### Volume per atom, formation energy and maximum zone-centre phonon frequency without LO shift of crystals that contain silicon

The 14 crystals that contain silicon in the table below were treated with MACE-MPA-0 in MACE 0.3.16, and their calculated volume per atom, formation energy and maximum zone-centre phonon frequency without LO shift are listed.

```
crystal     structure  volume per atom (Å³)  formation energy (eV/atom)  max. phonon at Γ, no LO shift (cm⁻¹)
In4SiPb           R3m                  28.3                       0.177                                175.69
SiSnPb4          P3m1                  36.8                       0.312                                260.87
Ru2Si3Ge        Pn-3m                  15.8                      −0.188                                295.90
LiHg2Si2       P4/mbm                  19.9                       0.230                                313.78
SrZrRu2Si2       P4mm                  20.4                      −0.592                                322.99
ZrPt7Si8           Pm                  15.7                      −0.642                                374.99
Zr2TiMoSi4         Pm                  16.1                      −0.710                                377.60
Zr2VRu3Si3       Amm2                  15.3                      −0.808                                405.44
Al2Ni7Si2       P-6m2                  12.0                      −0.466                                407.45
Si2Ge            C2/m                  21.3                       0.016                                413.29
Ti2CoWSi4          Pm                  13.7                      −0.436                                413.30
HfSi2N3        I4/mmm                  10.5                      −0.424                                638.09
NbSi3C4         P-4m2                  11.4                      −0.074                                732.72
TiSi2CO8           C2                  12.8                      −2.438                               1086.51
```

At 1086.51 cm⁻¹, the maximum zone-centre phonon frequency without LO shift of TiSi2CO8 is the highest in the set. The lowest value, 175.69 cm⁻¹, belongs to In4SiPb. Crystals with a higher maximum zone-centre phonon frequency without LO shift generally have a smaller volume per atom.

This tendency is not without exceptions. Si2Ge has a higher maximum zone-centre phonon frequency without LO shift than Ru2Si3Ge (413.29 cm⁻¹ against 295.90 cm⁻¹), yet its volume per atom is larger (21.3 Å³ against 15.8 Å³). The same holds for Ti2CoWSi4 relative to Al2Ni7Si2. Although the maximum zone-centre phonon frequency without LO shift of Ti2CoWSi4 (413.30 cm⁻¹) is higher than that of Al2Ni7Si2 (407.45 cm⁻¹), the volume per atom of Ti2CoWSi4 (13.7 Å³) is larger than that of Al2Ni7Si2 (12.0 Å³). Crystals that contain titanium, of which there are 3, show a mean maximum zone-centre phonon frequency without LO shift of 625.80 cm⁻¹, against 394.66 cm⁻¹ for the rest of the table. Calculations of this kind do not show whether all of these crystals can be made, and some of them exist only on paper.